### Table of mean nearest-neighbour distance and minimum direct gap: crystals of three elements

Listed here are the mean nearest-neighbour distance and minimum direct gap of 13 crystals of three elements, as obtained from AM05 calculations run in VASP 6.6.1.

```
crystal,mean nearest-neighbour distance (Å),minimum direct gap (eV)
AlBN2 (P3m1),1.6409,5.1
Be4S3O (P-43m),1.8762,2.4
TiGeO4 (I-4m2),1.9132,2.6
ScGa3N4 (P-43m),1.9755,2.6
PbAsO3 (Fm-3m),2.0810,1.2
Ba2ZrO4 (I4/mmm),2.2428,3.1
Ta3VSe10 (Amm2),2.3604,0.3
Al3AsP2 (P3m1),2.3843,2.4
Zn3Te2S (C222),2.4606,1.1
Cd5Se2S3 (I-4m2),2.5704,0.8
LiAlTe2 (R3m),2.5900,0.4
AgSbSe2 (P3m1),2.5996,0.5
NaCuCl2 (P4/mmm),2.6386,1.4
```

There is a tendency for the minimum direct gap to be smaller when the mean nearest-neighbour distance is larger. The tendency does not hold for NaCuCl2 and Ta3VSe10. With 2.6386 Å against 2.3604 Å, NaCuCl2 has the larger mean nearest-neighbour distance, but with 1.4 eV against 0.3 eV, its minimum direct gap is larger. Ta3VSe10 and Al3AsP2 have nearly the same mean nearest-neighbour distance (2.3604 Å and 2.3843 Å) but clearly different minimum direct gap (0.3 eV and 2.4 eV).